The following table contains calculated values: the band gaps of 14 crystals of four elements, obtained with HSE06@PBE in GPAW. Before the present calculations, all structures were relaxed with r2SCAN. Unlike the other columns, the mean atomic mass is not calculated but taken from the formula.

```
crystal,structure,band gap (eV),mean atomic mass (u)
HfSnPb2O6,Pmm2,3.94,81
NaLuSeS,I4_1md,2.91,77
MgCd2Se2S,P2_1,2.33,73
ZnSnAsP,Cc,1.02,72
SrCa2AsBr3,P4/mmm,2.34,69
NaLiY2Se4,Cm,2.33,65
CsRb3Na2O6,Pmm2,2.47,44
Na2TaNbO6,R3,4.70,42
MgZn4CdO6,P2/m,2.36,41
YAl2GaN4,C2/m,3.13,34
KAlMo2O8,P-3m1,5.73,32
Sr2MgSi2O7,P-42_1m,6.32,31
KNaBeF4,P6_3,8.45,21
ZnH8Br2N4,C2/m,5.70,19
```

KNaBeF4 shows the largest band gap in the table (8.45 eV), while the smallest belongs to ZnSnAsP (1.02 eV). As the mean atomic mass increases, the band gap mostly decreases. An exception is HfSnPb2O6. Its mean atomic mass of 81 u exceeds the 65 u of NaLiY2Se4, but its band gap, 3.94 eV, is larger than that of NaLiY2Se4, 2.33 eV.